**Crystals that contain manganese: band gap and maximum atomic spin moment**

Here are 9 crystals that contain manganese. We calculated their band gap and maximum atomic spin moment with HSEsol, using VASP 6.6.1. The structures weren't relaxed with the same method. That was done beforehand with PBEsol.

```
crystal                    band gap (eV)  max. spin moment of an atom (μB)
NaMnF3 (cubic perovskite)           3.61                               4.6
MnInBr3 (R3m)                       2.47                               4.5
Sr2MnFeO6 (P4/mmm)                  0.00                               3.6
CsMnF3 (cubic perovskite)           5.96                               4.6
Mn5Se8 (C2/m)                       0.00                               3.9
CsRbMnHgF6 (P4/nmm)                 1.83                               3.0
MnInH3 (R3m)                        0.00                               1.2
MnInF3 (R3m)                        3.62                               4.6
NaLiMn2O4 (Pmm2)                    3.20                               3.7
```

Put the maximum atomic spin moment next to the band gap. Mostly, when one goes up, so does the other. But look at Mn5Se8 and CsRbMnHgF6. Mn5Se8 has the larger maximum atomic spin moment, 3.9 μB against 3.0 μB. Yet its band gap is smaller: 0.00 eV against 1.83 eV.